# Calculated band gaps for crystals of space group P6_3mc that contain sulfur

This table contains 9 crystals of space group P6_3mc that contain sulfur with their band gaps, calculated with LDA in FLEUR. Crystal structures were relaxed with rev-vdW-DF2 before these calculations. The mean atomic mass is not a calculated result. It follows from the chemical formula.

\begin{tabular}{lrr}
\hline
crystal & mean atomic mass (u) & band gap (eV) \\
\hline
GeS & 52.34 & 0.000 \\
SnS2 & 60.94 & 0.892 \\
MoSeS & 68.99 & 0.720 \\
SnS & 75.38 & 0.000 \\
WS2 & 82.65 & 0.000 \\
BiSCl & 92.16 & 1.474 \\
WSeS & 98.29 & 0.851 \\
ReSeS & 99.08 & 0.000 \\
PbS & 119.63 & 0.168 \\
\hline
\end{tabular}

For WSeS and ReSeS, mean atomic mass is nearly the same, 98.29 u and 99.08 u. Band gap, at 0.851 eV and 0.000 eV, is clearly different. There is no evident relation between mean atomic mass and band gap among these crystals.